### Formation energy, lattice parameter c, lattice parameter b and mean nearest-neighbour distance of crystals of space group P1

The table below lists the formation energy, lattice parameter c, lattice parameter b and mean nearest-neighbour distance of 8 crystals of space group P1, all calculated with PBE+D3 in SIESTA.

```
crystal	formation energy (eV/atom)	c (Å)	b (Å)	mean nearest-neighbour distance (Å)
AlInP6O18	-2.15	8.204	7.342	1.57
Si2SnS5O	-0.94	6.775	6.034	2.03
Mg2Zn4CdSnO8	-1.67	6.659	6.629	2.02
Zn4Si2GeSnN8	-0.58	6.502	5.463	1.87
SiGe3As4O2	-0.44	6.323	6.224	2.06
Si2SnS3O3	-1.45	6.223	5.742	1.85
Si3GeAs4O2	-0.60	6.198	6.116	1.99
Si2SnS2O4	-1.82	5.903	5.834	1.79
```

Of all the crystals in the table, SiGe3As4O2 has the highest formation energy, −0.44 eV/atom, and AlInP6O18 the lowest, −2.15 eV/atom. If we compare two crystals, the one with the larger mean nearest-neighbour distance will in most cases also have the higher formation energy.

Si2SnS5O and Zn4Si2GeSnN8 go against the tendency. Although the mean nearest-neighbour distance of Si2SnS5O is larger (2.03 Å versus 1.87 Å), its formation energy is lower than that of Zn4Si2GeSnN8 (−0.94 eV/atom versus −0.58 eV/atom). Although Si2SnS5O and Mg2Zn4CdSnO8 are nearly equal in mean nearest-neighbour distance, at 2.03 Å and 2.02 Å, they differ clearly in formation energy, at −0.94 eV/atom and −1.67 eV/atom. Averaged over the 3 crystals that contain germanium, the formation energy is −0.54 eV/atom, compared with −1.61 eV/atom for the remaining crystals.

It should be remembered that not all of these crystals are known to be makeable. Calculations of this kind cannot settle that, and some exist only on paper.